Point defects in crystals that contain fluorine: change in volume per atom, maximum gap near the Fermi level and maximum atomic spin moment

This table gives calculated values of change in volume per atom, maximum gap near the Fermi level and maximum atomic spin moment for 12 point defects in crystals that contain fluorine. The calculations were done with PBEsol in VASP.

| crystal | crystal structure | defect | change in volume (%) | max. gap near the Fermi level (eV) | max. spin moment of an atom (μB) |
|---|---|---|---|---|---|
| NaCoF4 | Cmmm | 6.25% O | -0.6 | 0.5 | 3.08 |
| MnF2 | P4_2/mnm | Cr-doped, cell of 24 atoms | -0.4 | 0.8 | 4.52 |
| Na2CaOF2 | P4/mmm | Ag-doped, +1% biaxial strain in the (001) plane, cell of 24 atoms | -1.9 | 1.7 | 0.43 |
| InF3 | R-3c | Zn-doped, cell of 32 atoms | -3.2 | 3.7 | 0.22 |
| BaIF | P4/nmm | 25% O | 0.2 | 3.8 | 0.41 |
| SrClF | P4/nmm | Se-doped, cell of 24 atoms | 1.7 | 4.0 | 0.48 |
| LiNbF6 | R-3 | Mo-doped, cell of 32 atoms | -0.1 | 4.1 | 0.81 |
| MgF2 | Pa-3 | 12.5% Cu | 0.4 | 4.3 | 0.75 |
| SrF2 | fluorite | S-doped, cell of 24 atoms | 5.9 | 4.6 | 0.47 |
| CaF2 | I4/mmm | 6.25% O, −2% biaxial strain in the (001) plane | 0.8 | 5.8 | 0.67 |
| BaSr3F8 | Pm-3m | La-doped, cell of 24 atoms | 0.7 | 6.2 | 0.20 |
| LiF | I4/mmm | 6.25% O, −1.6% biaxial strain in the (001) plane | 0.8 | 7.2 | 0.68 |

The maximum gap near the Fermi level ranges from 0.5 eV for NaCoF4 with 6.25% O up to 7.2 eV for LiF with 6.25% O. The change in volume per atom and the maximum gap near the Fermi level tend to rise together in this table, although not without exception. Compared with La-doped BaSr3F8, Se-doped SrClF has the larger change in volume per atom (1.7 % against 0.7 %), yet its maximum gap near the Fermi level of 4.0 eV is smaller than the 6.2 eV of La-doped BaSr3F8.